# Density of states near the Fermi level and Fermi velocity of crystals that contain oxygen

GPAW 26.7.0 was used to calculate the density of states near the Fermi level and Fermi velocity of 6 crystals that contain oxygen with LDA, and the results were entered in the table. Structural relaxation had been carried out earlier with a different method, r2SCAN+rVV10. The column of mean atomic masses was obtained from the formulas, not from the calculations.

| crystal | structure | DOS within 0.2 eV of the Fermi level (states/eV per atom) | mean Fermi velocity (×10⁵ m/s) | mean atomic mass (u) |
|---|---|---|---|---|
| AuO2 | R-3m | 0.79 | 2.281 | 76.3 |
| AuO2 | Fmmm | 0.81 | 2.396 | 76.3 |
| CuSnO2 | P4mm | 0.46 | 3.146 | 53.6 |
| CuO | P4/nmm | 0.47 | 4.985 | 39.8 |
| GaCuO2 | P4mm | 0.32 | 5.695 | 41.3 |
| GaAuO2 | P4mm | 0.38 | 6.631 | 74.7 |

GaAuO2 showed the highest Fermi velocity in the table (6.631 ×10⁵ m/s), while the lowest Fermi velocity, 2.281 ×10⁵ m/s, was found for AuO2 (R-3m). A higher density of states near the Fermi level mostly went together with a lower Fermi velocity. The tendency did not hold for AuO2 (Fmmm) and AuO2 (R-3m). With a higher density of states near the Fermi level (0.81 states/eV per atom against 0.79 states/eV per atom), AuO2 (Fmmm) nevertheless had the higher Fermi velocity of the two (2.396 ×10⁵ m/s against 2.281 ×10⁵ m/s).